Overview of effective electron mass and band gap for crystals that contain magnesium

For 15 crystals that contain magnesium, the table lists effective electron mass and band gap. These are calculated values, obtained with WC in SIESTA. These calculations start from structures relaxed earlier with PBEsol. The mean atomic mass isn't a calculated result, of course: it follows directly from the formula.

```
crystal      structure  electron mass (mₑ)  mean atomic mass (u)  band gap (eV)
MgCd4Te2Se3        R3m                 0.1                    97            0.4
MgZn2CdO4         P3m1                 0.1                    41            0.5
MgZnPI              Pc                 0.2                    62            1.0
Mg2PI              R3m                 0.2                    52            1.1
MgZn4O5          I-4m2                 0.2                    37            1.2
MgGa4CdO8          R3m                 0.2                    39            1.4
MgGeO3            C2/m                 0.3                    29            2.4
MgAlInO4           R3m                 0.3                    33            2.5
MgSiN2          Pna2_1                 0.4                    20            4.1
Mg2SiO4         spinel                 0.4                    20            4.8
MgSiO3            C2/m                 0.4                    20            4.4
Mg4SiGeO8         P3m1                 0.4                    23            3.9
MgScGaO4           R3m                 0.4                    29            3.2
Mg4Pb4SeS7          Cm                 0.6                    77            1.3
Mg6SnO7           R-3m                 0.8                    27            0.6
```

If you compare two crystals, the one with the larger band gap usually has the lower mean atomic mass. MgGa4CdO8 has a larger band gap than Mg6SnO7 (1.4 eV against 0.6 eV), but its mean atomic mass, 39 u, is higher than that of Mg6SnO7, 27 u. Averaged over the 4 crystals that contain silicon, the band gap is 4.3 eV. For the others it is 1.4 eV.